Using the unnamed code with HSE06, the density and Young's modulus were calculated for each of 13 crystals that contain gallium, and the table records the results.

| crystal | structure | density (g/cm³) | Young's modulus (GPa) |
|---|---|---|---|
| LiGa2AgSe4 | I-4 | 4.87 | 51.87 |
| Ga2CuPSe2 | I-4m2 | 5.03 | 95.44 |
| Ga2CuAgTeSe3 | P1 | 5.62 | 62.48 |
| Zn3GaN4 | P-43m | 5.67 | 99.82 |
| HfZn3Al2Ga | C2/m | 6.48 | 134.05 |
| AlGaAg2O4 | R-3m | 6.78 | 148.51 |
| HfZn3AlGa2 | C2/m | 7.04 | 130.80 |
| TaNbGa2O8 | P2 | 7.08 | 237.42 |
| GaAgO2 | R-3m | 7.23 | 133.30 |
| GaN | rock salt | 7.46 | 406.83 |
| HfZn3Ga3 | R-3m | 7.60 | 123.91 |
| Gd3GaO6 | R3 | 7.80 | 154.68 |
| GaRh5P | P4/mmm | 10.62 | 257.88 |

- Of all entries, GaRh5P had the highest density (10.62 g/cm³) and LiGa2AgSe4 the lowest density (4.87 g/cm³).
- On the whole, the Young's modulus was higher where the density was higher.
- Comparing HfZn3Ga3 with AlGaAg2O4 gave a counterexample. The density of HfZn3Ga3, 7.60 g/cm³, was higher than that of AlGaAg2O4, 6.78 g/cm³, whereas its Young's modulus, 123.91 GPa, was lower than the 148.51 GPa found for AlGaAg2O4.
- Averaged over the 3 crystals that contain selenium, the density was 5.17 g/cm³. The remaining crystals averaged 7.38 g/cm³.